Crystals that contain hafnium: minimum direct gap, density, formation energy and volume per atom

This entry collects 7 crystals that contain hafnium. For each one, the minimum direct gap, density, formation energy and volume per atom were calculated with PBE, and the runs were done in CP2K.

```
crystal     structure  minimum direct gap (eV)  density (g/cm³)  formation energy (eV/atom)  volume per atom (Å³)
ZrHfTi2O8         P-1                     2.08              5.8                       -3.23                11.741
ZrHfO4         P2_1/c                     3.65              7.2                       -3.49                12.843
BaSrHfTiO6       Pmm2                     2.51              6.6                       -3.27                13.725
HfW2O6             C2                     0.54              8.4                       -2.16                14.100
HfSnPb2O6        Amm2                     2.25              9.3                       -1.94                14.389
Y2Hf2O7          C2/m                     4.62              6.0                       -3.55                16.344
SrHfS3           P3m1                     1.59              5.1                       -1.64                23.821
```

As a rough rule in this set, the larger the minimum direct gap, the lower the formation energy, with some pairs breaking the pattern. HfSnPb2O6 runs against this trend. Its minimum direct gap is larger than that of ZrHfTi2O8 (2.25 eV against 2.08 eV), yet its formation energy is higher (-1.94 eV/atom against -3.23 eV/atom). The formation energy spans a range from -3.55 eV/atom for Y2Hf2O7 up to -1.64 eV/atom for SrHfS3, which mark the lowest and highest values in the set.

Whether a crystal in this list can be made is a separate question that such calculations do not answer, and some exist only on paper.